Calculated lattice parameter a, elastic constant C11, density and elastic constant C44 for crystals of the CsCl type that contain copper

Calculated here with PET-OMat-S in UPET 0.3.1: lattice parameter a, elastic constant C11, density and elastic constant C44 of 14 crystals of the CsCl type that contain copper, one row per crystal.

```
crystal,a (Å),C11 (GPa),density (g/cm³),C44 (GPa)
ZrCu,3.26,126.2,7.386,44.3
HfCu,3.23,143.1,11.887,46.5
ScCu,3.25,117.9,5.246,48.7
AlCu,2.98,115.4,5.704,55.9
NbCu,3.13,135.0,8.464,61.5
CuAg,3.09,109.7,9.610,63.2
TiCu,3.08,143.7,6.357,65.2
TaCu,3.11,188.3,13.439,72.3
ZnCu,2.96,122.7,8.260,83.5
CuPd,3.01,168.8,10.363,92.0
CuRh,2.97,173.9,10.554,117.0
NiCu,2.82,174.3,9.030,128.3
CoCu,2.83,148.0,8.974,138.0
CuRu,2.95,229.0,10.635,163.2
```

Set side by side, elastic constant C11 and density mostly move in the same direction, a higher elastic constant C11 going with a higher density. Not every pair follows the tendency. The elastic constant C11 of TiCu is higher than that of CuAg (143.7 GPa versus 109.7 GPa), while its density of 6.357 g/cm³ is lower than the 9.610 g/cm³ of CuAg. HfCu and TiCu have nearly the same elastic constant C11 (143.1 GPa and 143.7 GPa), but their density differs clearly: 11.887 g/cm³ against 6.357 g/cm³.